The following table holds the volume per atom, Drude plasma energy and basal-plane product of resistivity and mean free path of 13 crystals of three elements. The values come from calculations in the unnamed code with PBEsol.

| crystal | volume per atom (Å³) | Drude plasma energy (eV) | basal-plane product of resistivity and mean free path (×10⁻¹⁶ Ω m²) |
|---|---|---|---|
| InAg2Au (P4/mmm) | 17.805 | 8.32 | 8.929 |
| LiAlGa (P6_3/mmc) | 16.629 | 7.13 | 14.605 |
| Al2CuAu (P3m1) | 15.129 | 6.81 | 10.315 |
| LiGaAs (P6_3/mmc) | 16.851 | 5.85 | 19.145 |
| ZrNbC2 (R-3m) | 11.792 | 5.55 | 11.389 |
| LiAlGe (I4_1md) | 20.340 | 4.66 | 13.782 |
| SrCd2Si2 (P-3m1) | 24.393 | 4.43 | 13.816 |
| SrRh2P2 (I4/mmm) | 17.823 | 4.36 | 13.431 |
| TiAl3Ni2 (P-3m1) | 13.296 | 4.32 | 13.834 |
| SrCu2Sb2 (P-3m1) | 23.838 | 4.04 | 17.226 |
| Zr2CuSb3 (P-4m2) | 21.405 | 3.51 | 15.745 |
| ZrTiC2 (R-3m) | 11.324 | 3.38 | 29.863 |
| TaNbP2 (P-6m2) | 15.726 | 2.16 | 56.124 |

Crystals with a larger basal-plane product of resistivity and mean free path tend to have a lower Drude plasma energy. LiAlGa and SrRh2P2 depart from this tendency. The basal-plane product of resistivity and mean free path of LiAlGa is larger (14.605 ×10⁻¹⁶ Ω m² against 13.431 ×10⁻¹⁶ Ω m²), but its Drude plasma energy is higher (7.13 eV against 4.36 eV).